## Computed ionisation energy, electron affinity and band gap for films with (110) faces

These are calculated values, not measured ones: ionisation energy, electron affinity and band gap for 10 films with (110) faces, computed with PBEsol using Quantum ESPRESSO 7.5.

```
crystal         crystal structure                     film  ionisation energy (eV)  electron affinity (eV)  band gap (eV)
Cs5Br2Cl3(110)                  –  14 Å, Br at the surface                   5.283                    1.17            4.1
ZnTe(110)             zinc blende                   13.0 Å                   5.137                    3.46            1.7
Be3Te2S(110)                    –   12 Å, S at the surface                   5.117                    3.62            1.5
Sc3Al2N5(110)              I4/mmm                    4.3 Å                   3.569                    2.37            1.2
Si(110)                      Ia-3          7.0 Å, H-capped                   4.662                    3.66            1.0
Cs2NiO2(110)               I4/mmm                   12.3 Å                   3.628                    2.68            1.0
GaAs(110)             zinc blende                   16.1 Å                   4.894                    4.08            0.8
InAs(110)             zinc blende                   17.2 Å                   4.834                    4.45            0.4
Ga2AsN(110)                  C2/m                    3.4 Å                   4.617                    4.24            0.4
Pb2TeSe(110)               Pmc2_1                    9.5 Å                   4.467                    4.11            0.4
```

There is a tendency for the band gap to be smaller where the electron affinity is larger. An exception to this is ZnTe(110) compared with Sc3Al2N5(110). Its electron affinity is larger (3.46 eV against 2.37 eV), and still its band gap (1.7 eV) is larger than that of Sc3Al2N5(110) (1.2 eV). For the 3 crystals that contain arsenic, the mean band gap comes to 0.5 eV, compared with 1.6 eV for all other entries.